Calculated minimum optical phonon frequency, elastic constant C33 and Debye temperature for crystals that contain nitrogen

For 11 crystals that contain nitrogen, we calculated the minimum optical phonon frequency, elastic constant C33 and Debye temperature with PET-MAD-S 1.6, running UPET 0.3.1. Here is what came out.

```
crystal,min. optical phonon at Γ (cm⁻¹),C33 (GPa),elastic Debye temperature (K)
Ca2NF (P-3m1),44.3,180.54,417.0
TiWN (P4/nmm),77.0,237.64,433.6
W2MoN3 (P-62c),84.7,609.84,470.1
TaNbCN (P4/mmm),-165.0,590.13,481.3
HfMoCN (R3m),128.1,413.00,490.8
Hf2Mo2CN3 (R-3m),87.2,423.83,523.7
Ta5VN6 (P-6),157.1,619.54,525.9
Zr4Hf3C2N5 (I4mm),61.7,480.83,547.7
ZrNb2CN2 (I4/mmm),133.7,558.14,601.9
Ti2VCN2 (P3m1),157.2,407.32,829.5
CaBe2N2 (P-3m1),261.2,433.14,1058.8
```

The Debye temperature ranges from 417.0 K for Ca2NF up to 1058.8 K for CaBe2N2. On the whole, the minimum optical phonon frequency follows the Debye temperature upward, although some crystals may not fit the trend.

The trend does not hold for Zr4Hf3C2N5 compared with HfMoCN. With 547.7 K against 490.8 K, Zr4Hf3C2N5 has the higher Debye temperature, but its minimum optical phonon frequency of 61.7 cm⁻¹ is lower than that of HfMoCN, which is 128.1 cm⁻¹. Compare TaNbCN and HfMoCN. Their Debye temperature values, 481.3 K and 490.8 K, are nearly equal, whereas their minimum optical phonon frequency values, -165.0 cm⁻¹ and 128.1 cm⁻¹, are clearly apart.

Where the table gives a negative frequency, the frequency is really imaginary, so that structure is not stable in the form shown.